Calculated band gap and volume per atom of crystals of space group P-1

We report calculated band gap and volume per atom for 7 crystals of space group P-1. Calculations used PBE in VASP 6.6.1.

```
crystal      band gap (eV)  volume per atom (Å³)
AlCu                 0.000                14.127
Pb5TeS4              0.572                28.704
YScIn2N4             0.844                13.120
ZrSiGe2O8            2.072                10.110
Na4Ta3SbO12          2.682                12.041
Ca3CdC4O12           3.914                12.788
ZrHf3O8              4.420                11.305
```

In most cases the volume per atom is smaller where the band gap is larger. For Ca3CdC4O12 and ZrSiGe2O8 the trend does not hold: Ca3CdC4O12 has the larger band gap (3.914 eV, 2.072 eV for ZrSiGe2O8), and its volume per atom of 12.788 Å³ is larger than the 10.110 Å³ of ZrSiGe2O8.